The minimum direct gaps of crystals that contain oxygen

Calculations with BLYP+U in VASP 6.6.1 give the minimum direct gaps of the 6 crystals that contain oxygen listed below. Before these calculations, all structures were relaxed with a different method, PBEsol. The column of mean atomic masses is derived from the formulas rather than computed.

| crystal | structure | minimum direct gap (eV) | mean atomic mass (u) |
|---|---|---|---|
| GaIn3Cu4O8 | P-3m1 | 1.463 | 49.8 |
| KCuO | I4/mmm | 1.923 | 39.5 |
| Sc3GaCu4O8 | P-3m1 | 2.072 | 36.7 |
| NaCuO | I4/mmm | 1.859 | 34.2 |
| Al3GaCu4O8 | P-3m1 | 2.997 | 33.3 |
| LiCuO | I4/mmm | 2.328 | 28.8 |

Of all entries, Al3GaCu4O8 shows the largest minimum direct gap and GaIn3Cu4O8 the smallest minimum direct gap. There is a tendency for the minimum direct gap to be smaller in crystals whose mean atomic mass is higher.

The tendency does not hold for KCuO and NaCuO. The mean atomic mass of KCuO is higher (39.5 u against 34.2 u), but its minimum direct gap is larger (1.923 eV against 1.859 eV). In the series LiCuO 2.328 eV, NaCuO 1.859 eV, KCuO 1.923 eV, only one element changes, moving down its group, yet the minimum direct gap goes up at some steps and down at others.